# A table of layer spacing and mean nearest-neighbour distance for sheets that contain niobium

This table gives calculated values of layer spacing and mean nearest-neighbour distance for 8 sheets that contain niobium. The calculations were done with PET-OMat-S+D3(BJ) in UPET.

| crystal | form | layer spacing (Å) | mean nearest-neighbour distance (Å) |
|---|---|---|---|
| Nb2O5 | 2 layers | 7.05 | 1.8640 |
| NbSbC2 | turned 180°, Sb over Sb | 6.63 | 2.1039 |
| NbBiC2 | 2 layers | 6.87 | 2.1312 |
| LaNbN2Cl2 | 2 layers | 9.21 | 2.3317 |
| NbSeSBr2 | 2 layers | 6.54 | 2.4659 |
| NbBiSe2S2 | 2 layers | 5.82 | 2.5340 |
| NbSe2Br2 | 2 layers | 6.56 | 2.5522 |
| Nb3Br8 | 3 layers | 6.52 | 2.6322 |

As a rule, crystals with a larger layer spacing have a smaller mean nearest-neighbour distance, though there are exceptions. Compared with NbSbC2, LaNbN2Cl2 has the larger layer spacing (9.21 Å against 6.63 Å), yet its mean nearest-neighbour distance of 2.3317 Å is larger than the 2.1039 Å of NbSbC2.